Computed density of states near the Fermi level and work function for films with (11-20) faces

The following table gives density of states near the Fermi level and work function for 7 films with (11-20) faces. The values were obtained with PBE, as implemented in SIESTA. Structural relaxation was done separately, with PBEsol, before these calculations.

| crystal | crystal structure | film | DOS within 0.2 eV of the Fermi level (states/eV per atom) | work function (eV) |
|---|---|---|---|---|
| W2SiGe(11-20) | P-6m2 | 7.8 Å | 0.703 | 4.4 |
| NiCu3(11-20) | R-3m | 7.5 Å | 0.590 | 4.2 |
| TiWPC(11-20) | R3m | 7.8 Å | 0.575 | 4.0 |
| TaNbN2(11-20) | P-6m2 | 4.4 Å | 0.806 | 3.6 |
| Ti2InC(11-20) | P6_3/mmc | 7.8 Å | 0.837 | 3.0 |
| HfTa(11-20) | R-3m | 7.6 Å | 1.520 | 3.0 |
| ZrWN2(11-20) | P-6m2 | 3.6 Å | 0.530 | 2.7 |

In this table, the work function and the density of states near the Fermi level show no clear relation. In this set, ZrWN2(11-20) has the smallest work function, 2.7 eV, and W2SiGe(11-20) the largest, 4.4 eV.